# Table of densities of states near the Fermi level for crystals that contain silver

The table lists the densities of states near the Fermi level of 8 crystals that contain silver, calculated with LDA in GPAW. The geometries come from an earlier relaxation with PBEsol. No calculation is needed for the mean atomic mass, which is determined by the formula.

| crystal | structure | DOS within 0.2 eV of the Fermi level (states/eV per atom) | mean atomic mass (u) |
|---|---|---|---|
| NiAgIr6 | P-6m2 | 1.900 | 165 |
| AgAu2Sn | Cmcm | 0.300 | 155 |
| Ag2AuSn | P3m1 | 0.303 | 133 |
| CuAgAuSn | P3m1 | 0.343 | 122 |
| InNiAg2 | P3m1 | 0.519 | 97 |
| NiCu4Ag | Pm | 0.383 | 70 |
| VAgS2 | R3m | 0.490 | 56 |
| Li5AlAgSn | R3m | 0.322 | 36 |

- The highest density of states near the Fermi level here belongs to NiAgIr6 (1.900 states/eV per atom), and the lowest to AgAu2Sn (0.300 states/eV per atom).
- Knowing the mean atomic mass of a crystal in this set gives little indication of its density of states near the Fermi level.
- Among the 3 crystals that contain nickel, the density of states near the Fermi level averages 0.934 states/eV per atom. Among the remaining crystals it averages 0.352 states/eV per atom.